# Table: transverse speed of sound and longitudinal speed of sound of crystals of space group R-3m

The table lists transverse speed of sound and longitudinal speed of sound for 13 crystals of space group R-3m. All values were calculated with MACE-MPA-0 in MACE.

```
crystal,transverse speed of sound (km/s),longitudinal speed of sound (km/s)
KLuTe2,1.717,2.99
Mg4CdTe4Se,2.066,3.79
RbBiO2,2.215,3.97
LiSbO2,1.858,4.49
TaNb,2.243,4.87
AlAuO2,2.799,5.33
Ti2Co3Pt3,3.092,5.59
Hf2BC,3.235,5.62
Fe2Ni3,3.004,5.74
Ta2Al3Cu,3.302,5.81
NiO,4.250,7.41
ZrV4N5,3.797,7.52
NbAlC2,4.083,8.19
```

Crystals with a higher longitudinal speed of sound mostly have a higher transverse speed of sound as well. The tendency does not hold for LiSbO2 and Mg4CdTe4Se. The longitudinal speed of sound is 4.49 km/s for LiSbO2 and 3.79 km/s for Mg4CdTe4Se. The transverse speed of sound is 1.858 km/s for LiSbO2 and 2.066 km/s for Mg4CdTe4Se, so lower for LiSbO2. NbAlC2 has the highest longitudinal speed of sound, at 8.19 km/s. KLuTe2 has the lowest, at 2.99 km/s.